The table below gives substitution energy, change in volume per atom and distance to the site's neighbours for 10 silicon-doped crystals. All values were obtained from PBE calculations carried out in VASP.

```json
[
  {"crystal": "TiNb2C3", "crystal structure": "Immm", "defect": "Si-doped, cell of 30 atoms", "substitution energy (eV)": 3.0, "change in volume (%)": 3.38, "mean distance to neighbours (Å)": 2.413},
  {"crystal": "Al2SbP", "crystal structure": "Ima2", "defect": "Si-doped, cell of 32 atoms", "substitution energy (eV)": 1.7, "change in volume (%)": 0.52, "mean distance to neighbours (Å)": 2.471},
  {"crystal": "TaNb2AsP2", "crystal structure": "Cm", "defect": "Si-doped, cell of 36 atoms", "substitution energy (eV)": 1.4, "change in volume (%)": 0.31, "mean distance to neighbours (Å)": 2.595},
  {"crystal": "LiP5", "crystal structure": "Pna2_1", "defect": "Si-doped, cell of 24 atoms", "substitution energy (eV)": 1.3, "change in volume (%)": 0.59, "mean distance to neighbours (Å)": 2.317},
  {"crystal": "Al5SbAs4", "crystal structure": "I-4", "defect": "Si-doped, cell of 40 atoms", "substitution energy (eV)": 1.3, "change in volume (%)": -1.15, "mean distance to neighbours (Å)": 2.452},
  {"crystal": "AlIn5Sb6", "crystal structure": "Cm", "defect": "Si-doped, cell of 24 atoms", "substitution energy (eV)": 1.1, "change in volume (%)": -1.23, "mean distance to neighbours (Å)": 2.697},
  {"crystal": "Al3Pt2", "crystal structure": "P-3m1", "defect": "Si-doped, cell of 30 atoms", "substitution energy (eV)": 0.9, "change in volume (%)": -0.39, "mean distance to neighbours (Å)": 2.545},
  {"crystal": "AlB2P3", "crystal structure": "P3m1", "defect": "Si-doped, cell of 24 atoms", "substitution energy (eV)": 0.7, "change in volume (%)": -1.76, "mean distance to neighbours (Å)": 2.238},
  {"crystal": "AlGa2N3", "crystal structure": "P3m1", "defect": "Si-doped, cell of 24 atoms", "substitution energy (eV)": 0.3, "change in volume (%)": -0.57, "mean distance to neighbours (Å)": 1.797},
  {"crystal": "HfGeO4", "crystal structure": "Cmmm", "defect": "Si-doped, cell of 24 atoms", "substitution energy (eV)": -2.4, "change in volume (%)": -2.15, "mean distance to neighbours (Å)": 1.857}
]
```

The values of the change in volume per atom span a range between Si-doped HfGeO4, at −2.15 %, and Si-doped TiNb2C3, at 3.38 %. Crystals with a higher substitution energy tend to have a larger change in volume per atom as well, although the trend is not strict. Compared with Si-doped Al3Pt2, Si-doped Al5SbAs4 has a higher substitution energy (1.3 eV versus 0.9 eV) but a change in volume per atom that is smaller (−1.15 % versus −0.39 %), contrary to the general tendency. The defects are neutral, and their energies are given for atoms exchanged with the pure elements.